The table lists the lattice parameter a, band gap and density of 14 crystals of space group P-4m2 that contain selenium, calculated with r2SCAN in GPAW 26.7.0.

| crystal | a (Å) | band gap (eV) | density (g/cm³) |
|---|---|---|---|
| Mg2SeS | 4.1068 | 3.47 | 2.712 |
| CsKMgSe2 | 4.8540 | 2.05 | 3.434 |
| CsRbMgSe2 | 4.9375 | 1.84 | 3.749 |
| LiGa3As2Se2 | 3.9867 | 1.22 | 4.699 |
| Zn2SeS | 3.9007 | 2.19 | 4.787 |
| CdSnSe2 | 4.4651 | 0.53 | 4.868 |
| LiIn3As2Se2 | 4.2622 | 0.78 | 5.009 |
| ZnCdSe2 | 4.1398 | 1.30 | 5.462 |
| InAgSe2 | 4.2107 | 0.17 | 5.644 |
| In3CuSb2Se2 | 4.4451 | 0.00 | 5.688 |
| ZnPbSe2 | 4.2393 | 0.65 | 5.946 |
| Ga3AuAs2Se2 | 4.0162 | 0.00 | 6.202 |
| ZnHgSe2 | 4.1582 | 0.41 | 6.777 |
| ZrHfSe4 | 4.6119 | 0.64 | 6.778 |

Where the density is higher, the band gap is usually smaller. Compare ZrHfSe4 with In3CuSb2Se2: the density is 6.778 g/cm³ against 5.688 g/cm³, while the band gap is 0.64 eV against 0.00 eV, so ZrHfSe4 has the larger band gap despite the higher density.

Zn2SeS and CsRbMgSe2 form a further exception. The density of Zn2SeS, 4.787 g/cm³, is higher than the 3.749 g/cm³ of CsRbMgSe2, but its band gap, 2.19 eV, is larger than the 1.84 eV of CsRbMgSe2. The density barely differs between Zn2SeS (4.787 g/cm³) and CdSnSe2 (4.868 g/cm³), while the band gap does: 2.19 eV against 0.53 eV. A mean band gap of 2.45 eV holds for the 3 crystals that contain magnesium. The remaining ones average 0.72 eV.